Calculated band gap, density and volume per atom are given below for 9 crystals that contain germanium. All values were obtained with PBE+D3 using SIESTA.

```
crystal        structure  band gap (eV)  density (g/cm³)  volume per atom (Å³)
MgZnSiGeO6            R3            3.3            4.930                 9.646
ZnBeGe2As2P2          C2            0.7            4.430                20.213
Si2GeSnO8           Cmmm            1.8            5.406                 9.612
Ge3SnO8               P2            1.0            6.240                10.302
Ge3N4              Fd-3m            1.7            6.266                10.369
SiGe5Sn2            Fmm2            0.0            4.908                26.585
Ge2As2O           Cmc2_1            0.5            4.782                21.605
ZnCu2GeSe4         I-42m            0.0            5.450                22.129
ZnGeAsP       I2_12_12_1            0.6            4.633                21.856
```

The largest volume per atom here belongs to SiGe5Sn2 (26.585 Å³), and the smallest to Si2GeSnO8 (9.612 Å³). On the whole, the volume per atom tends to be smaller where the band gap is larger.

MgZnSiGeO6 does not follow this pattern: its band gap is larger than that of Si2GeSnO8 (3.3 eV against 1.8 eV), yet its volume per atom is larger (9.646 Å³ against 9.612 Å³). The 4 crystals that contain oxygen have a mean volume per atom of 12.791 Å³. For the remainder the mean is 20.230 Å³.